For 9 crystals that contain tantalum, we calculated the density and mean nearest-neighbour distance with PBE, using VASP. The results are collected in the table that follows. Unlike the other columns, the mean atomic mass requires no calculation of the crystal. The formula alone fixes it.

| crystal | density (g/cm³) | mean atomic mass (u) | mean nearest-neighbour distance (Å) |
|---|---|---|---|
| Rb2ScTa2O8 (P4/mmm) | 5.380 | 54.29 | 2.267 |
| Ti2TaMoSi4 (Pmm2) | 6.648 | 60.62 | 2.622 |
| TaNbAl2Fe4 (R-3m) | 8.883 | 68.90 | 2.557 |
| TiTaNb4N6 (P3m1) | 8.935 | 57.04 | 2.187 |
| TaPbO3 (cubic perovskite) | 10.618 | 87.23 | 2.212 |
| Ta2Nb3N5 (Amm2) | 10.787 | 71.07 | 2.228 |
| Ta3Cr3C4 (P3m1) | 11.009 | 74.69 | 2.096 |
| Ta8CoNi3 (P422) | 14.836 | 140.22 | 2.564 |
| Ta3AgW4 (Pm) | 16.916 | 173.26 | 2.746 |

- As a rule of thumb, the density follows the mean atomic mass here. A crystal whose mean atomic mass is higher mostly has a density that is higher.
- Compare Ti2TaMoSi4 and TiTaNb4N6: the mean atomic mass is higher for Ti2TaMoSi4 (60.62 u, against 57.04 u), while the density is lower (6.648 g/cm³, against 8.935 g/cm³).
- Heavier atoms would normally point to a higher density, but Ti2TaMoSi4 is less dense than TiTaNb4N6 all the same. Its atoms simply take up more space, 15.1 Å³ each rather than 10.6 Å³.
- Of all the crystals in the table, Ta3AgW4 has the highest density, at 16.916 g/cm³, and Rb2ScTa2O8 has the lowest, at 5.380 g/cm³.

It is known that PBE gives slightly too large volumes, and hence slightly too low densities.